Crystals that contain hafnium and their calculated elastic constant C33, shear modulus, formation energy and minimum optical phonon frequency

The entries in the table are the elastic constant C33, shear modulus, formation energy and minimum optical phonon frequency of 7 crystals that contain hafnium, computed with PET-MAD-S 1.6+D3(BJ) in UPET 0.3.1.

```
crystal	C33 (GPa)	shear modulus (GPa)	formation energy (eV/atom)	min. optical phonon at Γ (cm⁻¹)
HfSiC2 (P6_3mc)	290.73	77	-0.207	63
HfSiC2 (P3m1)	394.27	70	-0.204	46
HfSnSe2S2 (P-3m1)	52.35	25	-1.070	28
Hf4SeS7 (P3m1)	33.22	23	-1.856	14
Hf3Se2S4 (P-3m1)	28.31	23	-1.781	17
Hf2Se3S (P3m1)	35.21	22	-1.635	19
HfTiS4 (I-4)	28.10	8	-1.390	81
```

On the whole, the minimum optical phonon frequency is higher where the formation energy is higher. An exception is found in HfSiC2 (P3m1) and HfTiS4, where the crystal with the higher formation energy, HfSiC2 (P3m1) (-0.204 eV/atom against -1.390 eV/atom), has the lower minimum optical phonon frequency, 46 cm⁻¹ against 81 cm⁻¹. The formation energy ranges from -1.856 eV/atom for Hf4SeS7 to -0.204 eV/atom for HfSiC2 (P3m1).